Table of films that contain indium with their electron affinity, mean nearest-neighbour distance and surface energy

Here are 10 films that contain indium with their electron affinity, mean nearest-neighbour distance and surface energy. The values come from PBEsol calculations run in VASP.

| crystal | crystal structure | film | electron affinity (eV) | mean nearest-neighbour distance (Å) | surface energy (J/m²) |
|---|---|---|---|---|---|
| In5SbAs4(11-20) | R3m | 6.6 Å | 4.5 | 2.65 | 0.53 |
| Y2AlInN4(11-20) | P3m1 | 7.2 Å | 2.6 | 2.03 | 1.06 |
| ScZnInO4(11-20) | R3m | 6.8 Å | 3.6 | 1.98 | 1.10 |
| In5BiSb4(11-20) | R3m | 7.0 Å | 4.4 | 2.83 | 0.43 |
| InAlSb2(11-20) | P3m1 | 4.5 Å | 3.8 | 2.67 | 0.43 |
| AlIn5N6(10-10) | P31m | 5.2 Å | 4.7 | 2.01 | 1.57 |
| In2Te5(100) | I4/m | 8.0 Å | 4.1 | 2.77 | 0.24 |
| GaInTe2(11-20) | R-3m | 4.2 Å | 4.8 | 2.79 | 0.21 |
| Al2GaIn2P5(010) | Cm | 7.9 Å | 4.2 | 2.37 | 0.80 |
| Al3In2SbAs4(11-20) | R3m | 8.4 Å | 4.1 | 2.50 | 0.60 |

The surface energy and the mean nearest-neighbour distance tend to move in opposite directions here. Where the surface energy is higher, the mean nearest-neighbour distance is usually smaller. It doesn't hold for In5BiSb4(11-20) and In2Te5(100). With 0.43 J/m² against 0.24 J/m², In5BiSb4(11-20) has the higher surface energy of the two, yet its mean nearest-neighbour distance (2.83 Å) is larger than that of In2Te5(100) (2.77 Å). At the top end for mean nearest-neighbour distance is In5BiSb4(11-20) with 2.83 Å. At the bottom is ScZnInO4(11-20) with 1.98 Å.